This table collects calculated shear modulus and density for 17 crystals that contain bismuth. The calculations were carried out in UPET with PET-MAD-S 1.6+D3(BJ).

```
crystal        structure  shear modulus (GPa)  density (g/cm³)
K4Ag2BiAs           Amm2                 8.30             4.31
ZnHgBiI             P3m1                11.83             7.15
In2BiSbTe6            Cm                13.20             6.86
Bi3SbTe3SeS2          Cm                15.59             6.90
Bi4Sb2Te9             Cm                15.77             7.19
Bi2Sb2Te5Se           Cm                15.93             6.94
Bi2Sb4Te7Se2          Cm                16.10             6.73
Bi2Sb2Te5Se          R3m                16.63             6.98
Bi3SbTe3Se3          R3m                17.88             7.30
BaSrBi              Imm2                18.51             5.86
Bi4Sb4Te5Se6S         Pm                18.64             6.80
TaBiF8              Cmmm                18.70             6.82
BiAsTe2Se            R3m                19.04             6.94
BiSbSe3              R3m                20.81             6.76
LiMoBiO6            Imma                66.18             4.80
Li2BiSbO6             R3                88.35             6.81
ScBiN2              C2/m                99.67             8.45
```

No clear trend links the shear modulus to the density in this set of results.